**Computed formation energy and mean nearest-neighbour distance of crystals of space group Cmmm that contain selenium**

Calculations with PBEsol in VASP gave the formation energy and mean nearest-neighbour distance shown here. The table contains 15 crystals of space group Cmmm that contain selenium. The mean atomic mass was taken from the formula, not from the calculations.

```
crystal         mean atomic mass (u)  formation energy (eV/atom)  mean nearest-neighbour distance (Å)
Sn4TeSe3                       104.9                     -0.3965                               2.9848
Ga2Tl2Te3Se                    126.2                     -0.3717                               2.7588
MgCd3Se4                        84.7                     -0.6528                               2.7833
HfTiSe4                         90.4                     -1.0713                               2.5379
HfTi2Pb3Se9                    107.1                     -0.6549                               2.5859
TiSeO4                          31.8                     -1.8070                               1.9739
CdSn2Pb3Te4Se2                 136.6                     -0.3435                               3.0530
Sn3PbSe8                        99.6                     -0.0733                               2.6819
HfNb3Se8                        90.7                     -0.7701                               2.5323
TaMnSe2O2                       71.0                     -1.3217                               2.1847
TaAlSe2O2                       66.3                     -1.5196                               2.1447
HfSn3Se8                        97.2                     -0.3533                               2.7856
Hf3PbSe8                       114.5                     -0.8661                               2.6182
Cd6Te5Se                       116.0                     -0.2777                               2.9223
Pb4SeS3                        125.5                     -0.5443                               2.9570
```

The largest value of the formation energy is -0.0733 eV/atom, for Sn3PbSe8. The smallest is -1.8070 eV/atom, for TiSeO4. Crystals with a higher formation energy mostly have a larger mean nearest-neighbour distance as well. This is a tendency, and exceptions occur. Sn3PbSe8 and Sn4TeSe3 form an exception. The formation energy of Sn3PbSe8 is -0.0733 eV/atom, against -0.3965 eV/atom for Sn4TeSe3. The mean nearest-neighbour distance of Sn3PbSe8 is 2.6819 Å, which is smaller than the 2.9848 Å of Sn4TeSe3. A mean formation energy of -1.5494 eV/atom holds for the 3 crystals that contain oxygen. The remaining crystals give a mean of -0.5313 eV/atom.